Calculated effective hole mass and effective electron mass of sheets that contain selenium

In this section I turn to 12 sheets that contain selenium. Their effective hole mass and effective electron mass, as listed below, come from calculations with GLLB-SC that I carried out in GPAW 26.7.0. Before these calculations, I relaxed the structures with a different method, PBE+D3(BJ).

```
crystal            form  hole mass (mₑ)  electron mass (mₑ)
ZrHfSe2S2      2 layers             0.2                0.42
Sn2SeS3    single layer             0.5                0.38
GaInTeSe       2 layers             1.7                0.20
WMoSeS3    single layer             0.5                0.45
GaSe           2 layers             2.1                0.16
In2SeS         4 layers             2.2                0.20
HfSnSe4    single layer             0.3                0.52
W2MoSe3S3  single layer             0.5                0.45
WMoSe2S2   single layer             0.5                0.49
InSe           2 layers             2.4                0.18
GaInSe2    single layer             3.1                0.19
WSeS       single layer             0.5                0.35
```

- The largest effective electron mass in the table belongs to HfSnSe4 and the smallest to GaSe.
- A larger effective hole mass goes, in most cases, with a smaller effective electron mass.
- A counterexample: WMoSe2S2 (effective hole mass 0.5 mₑ, effective electron mass 0.49 mₑ) and ZrHfSe2S2 (effective hole mass 0.2 mₑ, effective electron mass 0.42 mₑ). The effective hole mass of WMoSe2S2 is larger, yet its effective electron mass is larger.
- If I take only the 4 crystals that contain indium, the mean effective electron mass comes to 0.19 mₑ. The remaining crystals give a mean of 0.40 mₑ.